## Poisson's ratio and elastic constant C33 in crystals of space group I4/mmm

We calculated the Poisson's ratio and elastic constant C33 of 8 crystals of space group I4/mmm. The method was r2SCAN. The program was the unnamed code. The results are collected in the table below.

| crystal | Poisson's ratio | C33 (GPa) |
|---|---|---|
| V7Cu | 0.3866 | 262 |
| LiPt8 | 0.3293 | 329 |
| La3Te2S | 0.2912 | 115 |
| Ru8W | 0.2751 | 485 |
| Zr2HfN3 | 0.2518 | 541 |
| TaGa3 | 0.2368 | 269 |
| Ta2NbC3 | 0.2093 | 735 |
| C | 0.1078 | 1248 |

Which crystal has the highest elastic constant C33? The answer is C, with 1248 GPa. The lowest elastic constant C33 is found for La3Te2S, with 115 GPa. A pattern appears when we sort by Poisson's ratio. As the Poisson's ratio becomes higher, the elastic constant C33 mostly becomes lower. Some crystals may break the pattern. The trend has exceptions, and Ru8W and TaGa3 are one example. Ru8W has a higher Poisson's ratio than TaGa3 (0.2751 versus 0.2368). Still, the elastic constant C33 of Ru8W is higher (485 GPa versus 269 GPa).